The bulk modulus and Poisson's ratio listed here for 13 crystals of space group P-4m2 are calculated values. We obtained them with LDA in SIESTA.

| crystal | bulk modulus (GPa) | Poisson's ratio |
|---|---|---|
| Ge3Pb | 54.9 | 0.2755 |
| ZnCdO2 | 138.1 | 0.4201 |
| ZnSnAs2 | 64.7 | 0.2872 |
| Ga2SbAs | 61.4 | 0.2529 |
| B2SbAs | 118.4 | 0.1627 |
| In2SbAs | 52.7 | 0.3000 |
| Si2GeSn | 72.0 | 0.2302 |
| SiC3 | 295.3 | 0.1472 |
| GePbC2 | 131.8 | 0.2117 |
| AlInAs2 | 67.5 | 0.2830 |
| Al2SbAs | 64.3 | 0.2689 |
| FeCoTe2 | 50.8 | 0.2579 |
| LiAgGeN2 | 120.2 | 0.2974 |

In this table the bulk modulus and the Poisson's ratio show no clear relation.